The bulk modulus, formation energy and Young's modulus of crystals that contain tantalum

Using UPET 0.3.1 at the PET-OMat-S level, the bulk modulus, formation energy and Young's modulus were worked out for 9 crystals that contain tantalum, as the table shows.

| crystal | structure | bulk modulus (GPa) | formation energy (eV/atom) | Young's modulus (GPa) |
|---|---|---|---|---|
| TiTaV2Si8 | C222 | 166.8 | -0.49 | 293 |
| Ta3Ga2Mo3C4 | P3m1 | 211.2 | -0.39 | 300 |
| TaCr2CN2 | P3m1 | 318.6 | -0.50 | 504 |
| TaNbW2Si8 | Cmm2 | 190.6 | -0.37 | 334 |
| Ta2AlCo8Ir | Cm | 185.0 | -0.25 | 250 |
| Ta2SiGe3 | Amm2 | 146.8 | -0.21 | 241 |
| TiTaNbN3 | P-62m | 265.3 | -1.29 | 392 |
| Ta2NbCr3N6 | P31m | 195.2 | -0.65 | 114 |
| TaWCN | Pmm2 | 362.0 | -0.66 | 603 |

The Young's modulus and the bulk modulus tended to go up together in this table. The tendency did not hold for TiTaV2Si8 and Ta2NbCr3N6. Although TiTaV2Si8 had the higher Young's modulus, 293 GPa against 114 GPa, its bulk modulus was lower (166.8 GPa against 195.2 GPa). Averaged over the 3 crystals that contain carbon, the Young's modulus came to 469 GPa. For the others it was 271 GPa.